I computed density of states near the Fermi level and work function for 10 films with (100) faces with PBEsol, using SIESTA. The results are in the table. Before computing the values, I relaxed the structures with r2SCAN.

| crystal | crystal structure | film | DOS within 0.2 eV of the Fermi level (states/eV per atom) | work function (eV) |
|---|---|---|---|---|
| LaTiO3(100) | Pnma | 5.6 Å | 0.526 | 2.170 |
| HfSi(100) | Pnma | 10.2 Å | 0.491 | 2.466 |
| SrSnP(100) | P4/nmm | 8.6 Å | 0.346 | 2.996 |
| Nb8Sn(100) | I4/mmm | 9.8 Å | 1.202 | 3.380 |
| Lu2Pd2Pb(100) | P4/mbm | 3.8 Å | 0.704 | 3.455 |
| WMoN(100) | I-4m2 | 8.5 Å | 0.514 | 3.852 |
| TiNbSi2Ge2(100) | C2 | 6.4 Å | 0.552 | 4.146 |
| W2MoSi4Ge2(100) | Fmm2 | 9.2 Å | 0.547 | 4.294 |
| Pd8Mo(100) | I4/mmm | 8.2 Å | 1.226 | 4.776 |
| RuB2(100) | Pmmn | 5.7 Å | 0.370 | 5.079 |

- The density of states near the Fermi level and the work function show no clear connection here.
- RuB2(100) has the largest work function in the table, 5.079 eV. LaTiO3(100) has the smallest, 2.170 eV.
- The 3 crystals that contain molybdenum have a mean work function of 4.307 eV. The others average 3.385 eV.